Calculations with revPBE+D3(BJ) in the unnamed code were carried out for 6 crystals that contain arsenic, and the resulting volume per atom and band gap are collected in the table.

| crystal | volume per atom (Å³) | band gap (eV) |
|---|---|---|
| AlGa2InAs4 (Pm) | 23.810 | 0.317 |
| AlGa2InSbAs3 (Pm) | 25.243 | 0.397 |
| GaInAsP (Cm) | 23.815 | 0.427 |
| AlGa2InSb2As2 (Pm) | 26.754 | 0.000 |
| GaInSbAs (Cm) | 28.305 | 0.000 |
| AlGa2InSb3As (Pm) | 28.356 | 0.000 |

The largest volume per atom in the table is found for AlGa2InSb3As (28.356 Å³), and the smallest volume per atom for AlGa2InAs4 (23.810 Å³). A larger band gap mostly goes together with a smaller volume per atom in this table. Exceptions exist, such as AlGa2InSbAs3 compared with AlGa2InAs4. The band gap of AlGa2InSbAs3 (0.397 eV) is larger than that of AlGa2InAs4 (0.317 eV), but its volume per atom (25.243 Å³) is larger than 23.810 Å³. With revPBE+D3(BJ), calculated band gaps tend to come out smaller than the measured values. It cannot be concluded from such calculations that every one of these crystals can be synthesised. Some are known only as hypothetical structures.